# Lattice parameter a and degree of spin polarisation near the Fermi level for crystals of space group F-43m

The data set covers 11 crystals of space group F-43m. Their lattice parameter a and degree of spin polarisation near the Fermi level are computed values, from AM05 calculations run in VASP 6.6.1. Mean atomic masses are included for reference and are derived from the formulae, not from the calculations.

```json
[
  {"crystal": "MnAgPtGe", "a (Å)": 6.24, "degree of spin polarisation (%)": 1.5, "mean atomic mass (u)": 107.63},
  {"crystal": "AlCoAgPt", "a (Å)": 6.04, "degree of spin polarisation (%)": 41.8, "mean atomic mass (u)": 97.22},
  {"crystal": "Fe2CoPb", "a (Å)": 6.00, "degree of spin polarisation (%)": 38.5, "mean atomic mass (u)": 94.46},
  {"crystal": "MnInNiSn", "a (Å)": 6.51, "degree of spin polarisation (%)": 11.5, "mean atomic mass (u)": 86.79},
  {"crystal": "MnCoAgGe", "a (Å)": 5.99, "degree of spin polarisation (%)": 28.0, "mean atomic mass (u)": 73.59},
  {"crystal": "Fe2CoSn", "a (Å)": 5.88, "degree of spin polarisation (%)": 19.3, "mean atomic mass (u)": 72.33},
  {"crystal": "CoNi2Ru", "a (Å)": 5.66, "degree of spin polarisation (%)": 4.4, "mean atomic mass (u)": 69.35},
  {"crystal": "MnAlNiSn", "a (Å)": 6.20, "degree of spin polarisation (%)": 65.2, "mean atomic mass (u)": 64.83},
  {"crystal": "Fe2CoGe", "a (Å)": 5.62, "degree of spin polarisation (%)": 23.1, "mean atomic mass (u)": 60.81},
  {"crystal": "CoNi2Cu", "a (Å)": 5.54, "degree of spin polarisation (%)": 68.8, "mean atomic mass (u)": 59.97},
  {"crystal": "Fe2CoSi", "a (Å)": 5.52, "degree of spin polarisation (%)": 36.8, "mean atomic mass (u)": 49.68}
]
```

Across the set, lattice parameter a ranges from 5.52 Å for Fe2CoSi to 6.51 Å for MnInNiSn. There is a broad tendency for a higher mean atomic mass to go with a larger lattice parameter a. One counter-example is MnCoAgGe, whose mean atomic mass of 73.59 u is higher than the 64.83 u of MnAlNiSn. Even so, its lattice parameter a is smaller, at 5.99 Å compared with 6.20 Å. Likewise, AlCoAgPt has a higher mean atomic mass than MnInNiSn (97.22 u versus 86.79 u), whilst its lattice parameter a is smaller (6.04 Å versus 6.51 Å). Moving down the group in the series Fe2CoSi 5.52 Å, Fe2CoGe 5.62 Å, Fe2CoSn 5.88 Å, Fe2CoPb 6.00 Å, the lattice parameter a goes up with each step.

The calculations say nothing about whether all of these crystals can be made. Some have only ever been proposed in theory.